Calculations with MACE-MPA-0 in MACE gave bulk modulus and elastic constant C13 for 10 crystals that contain niobium, as tabulated below.

| crystal | bulk modulus (GPa) | C13 (GPa) |
|---|---|---|
| HfNb2O6 (P-3m1) | 279.71 | 252 |
| NbRu3O8 (R-3) | 261.90 | 238 |
| Nb3CN2 (R32) | 340.29 | 203 |
| TaNb3CO3 (R3m) | 264.85 | 187 |
| TaNb3N4 (P3m1) | 221.88 | 186 |
| TaNb2Co8Mo (P-4m2) | 231.39 | 184 |
| TiTaNb2Co8 (R3m) | 221.27 | 167 |
| HfNbN (P3m1) | 207.25 | 129 |
| Hf2NbSiC4 (P3m1) | 139.86 | 110 |
| ZrNbSi (P3m1) | 100.03 | 92 |

Bulk modulus and elastic constant C13 tend to rise together: where bulk modulus is higher, elastic constant C13 is usually higher. An exception: Nb3CN2 has a bulk modulus of 340.29 GPa against 279.71 GPa for HfNb2O6, so the higher value, but an elastic constant C13 of 203 GPa against 252 GPa, which is lower.